Computed maximum atomic spin moments for crystals that contain sulfur

For 15 crystals that contain sulfur I computed the maximum atomic spin moments with HSE06. The calculations were carried out in the unnamed plane-wave code, and the table summarizes the results. I took the crystal structures from earlier relaxations performed with rVV10. The mean atomic mass is given for reference and comes from the chemical formula, not from any calculation.

| crystal | max. spin moment of an atom (μB) | mean atomic mass (u) |
|---|---|---|
| Ti2VSe2S4 (P3m1) | 1.2 | 48.10 |
| V3Se2S4 (P-3m1) | 1.4 | 48.78 |
| V3WTe4S4 (P3m1) | 1.5 | 81.28 |
| NiPS4 (C2/m) | 1.2 | 36.32 |
| ZrVTe2S2 (P-6m2) | 1.4 | 76.91 |
| Ti2CrSe2S4 (P3m1) | 2.8 | 48.21 |
| ReSnSe2S2 (P-3m1) | 2.4 | 87.83 |
| VFeP2S6 (C2) | 3.5 | 36.11 |
| CrPtS4 (P2/m) | 2.8 | 62.55 |
| Pt2ReSnS8 (Cm) | 1.8 | 79.30 |
| MnSbS3 (R-3) | 3.4 | 54.58 |
| MnPS3 (C2/m) | 4.5 | 36.42 |
| VSbS4 (P-6m2) | 1.2 | 50.16 |
| Pt2MoS6 (C2/m) | 1.6 | 75.39 |
| CrPS4 (C2/m) | 2.8 | 35.20 |

Across this set, the mean atomic mass does not follow the maximum atomic spin moment in any clear way. The mean maximum atomic spin moment is 3.0 μB among the 4 crystals that contain phosphorus and 2.0 μB among those that do not.